For this sheet I ran MS2 calculations in VASP on 6 crystals that contain silver. The table gives the resulting band gaps. I took the crystal structures from earlier relaxations with PBE+D3(BJ). Unlike the other columns, the mean atomic mass comes from the formula and not from any calculation.

| crystal | structure | mean atomic mass (u) | band gap (eV) |
|---|---|---|---|
| AgAsH4O4 | P2/m | 25.1 | 1.0 |
| YAgH4O4 | P2/m | 26.5 | 1.7 |
| InAgH4O4 | P2/m | 29.1 | 0.5 |
| AgSbH4O4 | P2/m | 29.8 | 0.8 |
| LuAgNF | R3m | 79.0 | 0.6 |
| LuAgPF | R3m | 83.2 | 0.5 |

The band gap and the mean atomic mass tend to move in opposite directions: where the band gap is larger, the mean atomic mass is mostly lower. I note an exception in LuAgNF and InAgH4O4: LuAgNF has the larger band gap (0.6 eV, against 0.5 eV for InAgH4O4), while its mean atomic mass of 79.0 u is higher than the 29.1 u of InAgH4O4.